The following table gives minimum direct gap and electron affinity for each of 7 films that contain chlorine, as calculated at the LDA level in Quantum ESPRESSO. Before these calculations, all structures were relaxed with r2SCAN.

\begin{tabular}{lrrrr}
\hline
crystal & crystal structure & film & minimum direct gap (eV) & electron affinity (eV) \\
\hline
AgCl(001) & rock salt & 10.9 Å & 2.019 & 5.0 \\
CsICl2(10-10) & R-3m & 7.2 Å & 2.060 & 4.0 \\
Li2HCl(11-20) & R-3m & 5.0 Å & 3.152 & 2.1 \\
SrCl2(110) & fluorite & 22.0 Å & 4.374 & 2.0 \\
BaCl2(010) & Pnma & 9.4 Å & 4.812 & 2.1 \\
KClO3(010) & P2\_1/m & 16.8 Å & 5.113 & 1.9 \\
CsClO3(11-20) & R3m & 6.3 Å & 5.401 & 1.3 \\
\hline
\end{tabular}

Of all entries, CsClO3(11-20) shows the smallest electron affinity, 1.3 eV, and AgCl(001) the largest, 5.0 eV. When the crystals are compared pairwise, the one with the larger electron affinity mostly has the smaller minimum direct gap. An exception is found in BaCl2(010) and SrCl2(110). The electron affinity is 2.1 eV for BaCl2(010) and 2.0 eV for SrCl2(110), so BaCl2(010) has the larger electron affinity, while its minimum direct gap, 4.812 eV, is larger than that of SrCl2(110), 4.374 eV.